For 11 crystals of space group P4mm that contain nitrogen, the table lists density and lattice parameter a as calculated at the MACE-MPA-0 level in MACE. Note on the table: the mean atomic mass is taken from the formula and is not a calculated quantity.

| crystal | mean atomic mass (u) | density (g/cm³) | a (Å) |
|---|---|---|---|
| Ta3V3N4 | 75 | 11.435 | 3.0437 |
| ScAlGa2N4 | 33 | 5.530 | 3.0812 |
| ZrHf2MoN4 | 75 | 10.797 | 3.1919 |
| YSc2AlN4 | 33 | 4.522 | 3.2284 |
| ZrHf3C2N2 | 85 | 11.531 | 3.2518 |
| YAlInN3 | 45 | 6.052 | 3.3299 |
| Ba2VPN4 | 52 | 5.611 | 3.9738 |
| Ba2VBiN4 | 74 | 6.770 | 4.0572 |
| Ba2VAsN4 | 57 | 5.798 | 4.0686 |
| BaNbNO2 | 55 | 6.160 | 4.1501 |
| In3Au3Sb2N2 | 121 | 9.447 | 4.4052 |

The lattice parameter a is largest for In3Au3Sb2N2 and smallest for Ta3V3N4. In this set, knowing the mean atomic mass of a crystal tells little about its lattice parameter a. Ta3V3N4 and Ba2VBiN4 have nearly the same mean atomic mass (75 u and 74 u) but clearly different lattice parameter a (3.0437 Å and 4.0572 Å).